For this numerical experiment the formation energy, maximum atomic spin moment and volume per atom of 12 crystals that contain bismuth were calculated with PBE+U, using VASP, and the results are collected in the following table.

```
crystal      structure  formation energy (eV/atom)  max. spin moment of an atom (μB)  volume per atom (Å³)
Cr2Al2Bi2O9       Pbam                       -2.50                              2.90                 13.17
Mn5Ni2BiO12         Cm                       -1.75                              3.95                 10.51
MnBi2O4         P4/ncc                       -1.68                              4.50                 16.80
Mn2BiAsO6       Cmc2_1                       -1.89                              4.62                 14.23
K2Fe2Bi2O7       P-3m1                       -1.72                              4.18                 20.49
Sr2FeBiO6       I4/mmm                       -2.23                              4.21                 13.87
Mn4Cu3BiO12       Im-3                       -1.54                              3.80                 10.41
Zn3FeBiO6           Cm                       -1.67                              4.24                 13.29
Fe2Bi3O7            Cc                       -1.56                              4.29                 14.36
LiNi2BiO4         C2/m                       -1.39                              1.76                 13.38
NaMn2BiO4       P4/nmm                       -1.73                              4.53                 16.38
Li3Co2BiO6        C2/m                       -1.71                              2.71                 10.35
```

The maximum atomic spin moment and the volume per atom broadly rise together: crystals whose maximum atomic spin moment is larger usually also have a larger volume per atom. Not all crystals follow the trend, as Mn2BiAsO6 and K2Fe2Bi2O7 show. The maximum atomic spin moment is larger for Mn2BiAsO6 (4.62 μB versus 4.18 μB), but the volume per atom of Mn2BiAsO6, 14.23 Å³, is smaller than that of K2Fe2Bi2O7, 20.49 Å³. A close match in maximum atomic spin moment between K2Fe2Bi2O7 and Zn3FeBiO6, 4.18 μB compared with 4.24 μB, does not carry over to the volume per atom, which is 20.49 Å³ for the former and 13.29 Å³ for the latter. Within the table, K2Fe2Bi2O7 has the largest volume per atom, at 20.49 Å³, while Li3Co2BiO6 has the smallest, at 10.35 Å³.